# Crystals that contain carbon: minimum direct gaps

Calculations with PBE+D3(BJ) in GPAW 26.7.0 gave minimum direct gaps for 12 crystals that contain carbon, as tabulated below. All structures had been relaxed with PBE before these calculations. The mean atomic mass needs no calculation. It is fixed by the formula.

| crystal | structure | mean atomic mass (u) | minimum direct gap (eV) |
|---|---|---|---|
| CO2 | C222_1 | 15 | 6.9 |
| Si2CO6 | C222 | 18 | 6.1 |
| SiC | zinc blende | 20 | 4.5 |
| Si2CN4 | Aea2 | 18 | 4.4 |
| SiC | P3m1 | 20 | 2.9 |
| GeC | wurtzite | 42 | 2.8 |
| SiSnC2 | P6_3mc | 43 | 2.1 |
| LiAlC | P6_3/mmc | 15 | 1.9 |
| Sn2CO6 | C222 | 38 | 1.6 |
| LiGaC | P6_3/mmc | 30 | 1.5 |
| LiBC | P6_3/mmc | 10 | 1.4 |
| BPC2 | P222_1 | 16 | 0.8 |

Knowing minimum direct gap gives no clear indication of mean atomic mass for these crystals. Down the group, minimum direct gap does not change in one direction: LiBC 1.4 eV, LiAlC 1.9 eV, LiGaC 1.5 eV. CO2 has the largest minimum direct gap, 6.9 eV, and BPC2 the smallest, 0.8 eV.